# Crystals of space group P-1: density, volume per atom and formation energy

Here are 9 crystals of space group P-1. Their density, volume per atom and formation energy were calculated with r2SCAN+D3(BJ) in the unnamed plane-wave code.

```
crystal       density (g/cm³)  volume per atom (Å³)  formation energy (eV/atom)
H7C14BrN2               1.817                10.780                      0.0383
HC4NCl                  1.868                12.512                      0.0677
H7C14N2F                1.461                10.524                     -0.0445
As2H2C9S2Cl2            2.422                15.930                      0.1423
PH2C8OF3                1.897                11.790                     -0.4261
P2H2C9S2Cl2             1.978                15.165                      0.0958
Sb2H2C9S2Cl2            2.763                17.273                      0.1917
PTeH2C8F3               2.598                13.367                     -0.2655
H7C14N2Cl               1.556                10.610                      0.0226
```

The highest formation energy belongs to Sb2H2C9S2Cl2 (0.1917 eV/atom) and the lowest to PH2C8OF3 (-0.4261 eV/atom). Where the volume per atom is larger, the formation energy is mostly higher as well. Compare PTeH2C8F3 and H7C14BrN2: the volume per atom of PTeH2C8F3 is larger (13.367 Å³ against 10.780 Å³), while its formation energy is lower (-0.2655 eV/atom against 0.0383 eV/atom). The formation energy grows steadily down the group: P2H2C9S2Cl2 0.0958 eV/atom, As2H2C9S2Cl2 0.1423 eV/atom, Sb2H2C9S2Cl2 0.1917 eV/atom.